# Comparing Young's modulus and maximum zone-centre phonon frequency without LO shift across crystals that contain hafnium

For this part of the report we calculated the Young's modulus and maximum zone-centre phonon frequency without LO shift of 12 crystals that contain hafnium using PET-OMat-S in UPET 0.3.1, and the results are collected in the table.

```
crystal              Young's modulus (GPa)  max. phonon at Γ, no LO shift (cm⁻¹)
Zr2HfNi3 (Amm2)                        110                                 226.9
CaHfPd10 (P6/mmm)                      138                                 308.0
ZrHfO4 (I-4m2)                         140                                 620.6
HfCo2NiSi4 (Pm)                        147                                 481.8
Hf4TiB5 (Immm)                         179                                 562.8
Sr2HfMnO6 (I4/m)                       201                                 772.1
HfTiSi2Ge2 (C2)                        204                                 345.0
Hf3Co4Ni2Si6 (C2/m)                    221                                 505.8
HfIr2 (cubic Laves)                    250                                 255.5
HfRh3 (Cu3Au type)                     276                                 200.1
HfW2Si6 (C2/m)                         306                                 393.4
HfTi2Nb3C6 (C2/m)                      424                                 710.1
```

Sr2HfMnO6 comes out with the highest maximum zone-centre phonon frequency without LO shift in the table, 772.1 cm⁻¹, while HfRh3 has the lowest, 200.1 cm⁻¹. The Young's modulus and the maximum zone-centre phonon frequency without LO shift do not seem to be connected in any clear way here. Although Sr2HfMnO6 and HfTiSi2Ge2 are very close in Young's modulus, at 201 GPa and 204 GPa, their maximum zone-centre phonon frequencies without LO shift of 772.1 cm⁻¹ and 345.0 cm⁻¹ are far apart.